The effective hole mass and band gap of 15 crystals of space group P3m1 that contain sulfur were calculated with r2SCAN in VASP 6.6.1 and are gathered in the table that follows. Structural relaxation was done separately, with PBE+D3(BJ), prior to the calculations reported here. No calculation lies behind the mean atomic mass, which is determined by the composition given in the formula.

| crystal | hole mass (mₑ) | mean atomic mass (u) | band gap (eV) |
|---|---|---|---|
| WMo3Se5S3 | 1.049 | 80.2 | 0.3 |
| Mo4Te2Se3S3 | 0.954 | 81.0 | 0.3 |
| TiSn3Se5S3 | 0.908 | 74.6 | 0.5 |
| W4Se7S | 0.901 | 110.0 | 0.9 |
| ZrSnS4 | 0.813 | 56.4 | 1.2 |
| TiSnS4 | 0.771 | 49.1 | 0.6 |
| AlGa2InS4 | 0.624 | 51.2 | 1.3 |
| Sn4Se3S5 | 0.603 | 72.7 | 0.8 |
| Zr2SeS3 | 0.331 | 59.6 | 0.8 |
| Ga4TeSe2S | 0.313 | 74.6 | 1.0 |
| HfSnSe3S | 0.296 | 94.4 | 0.6 |
| Zr4HfSe5S5 | 0.291 | 73.2 | 0.4 |
| Zr2Hf2Se5S3 | 0.284 | 85.9 | 0.4 |
| TiSn4SeS9 | 0.214 | 59.3 | 0.4 |
| In4Te2SeS | 0.172 | 103.2 | 0.6 |

No consistent pattern links the mean atomic mass to the effective hole mass among these crystals. Taking only the 3 crystals that contain hafnium, the effective hole mass averages 0.290 mₑ, whereas the others average 0.638 mₑ. Although TiSn3Se5S3 and W4Se7S are almost equal in effective hole mass (0.908 mₑ and 0.901 mₑ), they differ markedly in mean atomic mass (74.6 u and 110.0 u). No crystal here exceeds WMo3Se5S3 in effective hole mass, and none falls below In4Te2SeS, whose value of 0.172 mₑ compares with 1.049 mₑ for WMo3Se5S3. These results say nothing about whether each crystal can be made, and some of the structures exist only on paper.